## Table of band gap and formation energy for crystals that contain potassium

This exercise uses calculated data for 19 crystals that contain potassium. The table gives band gap and formation energy, obtained with PBEsol in Quantum ESPRESSO 7.5. The mean atomic mass is not a calculated result. It follows directly from the chemical formula.

```
crystal     structure  mean atomic mass (u)  band gap (eV)  formation energy (eV/atom)
Cs3KF4          Pm-3m                    64            5.2                      −2.657
CsK3F4          Pm-3m                    41            5.1                      −2.667
K4Cl3F          Pm-3m                    35            4.9                      −2.116
K5Br2Cl3         Immm                    46            4.6                      −1.944
K4ICl3          Pm-3m                    49            4.5                      −1.862
K3ZnCl5        I4/mcm                    40            4.2                      −1.751
KLi3Br4         Pm-3m                    47            4.1                      −1.602
K4HCl3          Pm-3m                    33            3.8                      −1.538
RbK3Ta4O12         C2                    56            3.6                      −2.698
KLiH2O2         P-4m2                    13            3.3                      −1.267
RbK2TaO8          I-4                    39            3.2                      −1.493
K3SbO3          I-43m                    41            3.0                      −1.538
Rb3KHg2O4        Amm2                    76            2.1                      −1.080
KTlO2            R-3m                    69            1.0                      −1.112
KAgO2          P2_1/c                    45            0.5                      −0.641
KSrIn3P4        P-43m                    66            0.3                      −0.081
KFe2P2         I4/mmm                    43            0.0                      −0.566
KBaInP2         P-4m2                    71            0.0                      −0.290
KAuH2O2            Pm                    45            0.0                      −0.778
```

A tendency appears when we sort by the formation energy. As the formation energy becomes higher, the band gap mostly becomes smaller. K5Br2Cl3 and RbK3Ta4O12 run against this tendency. Although K5Br2Cl3 has the higher formation energy (−1.944 eV/atom, compared with −2.698 eV/atom for RbK3Ta4O12), its band gap of 4.6 eV is larger than the 3.6 eV of RbK3Ta4O12.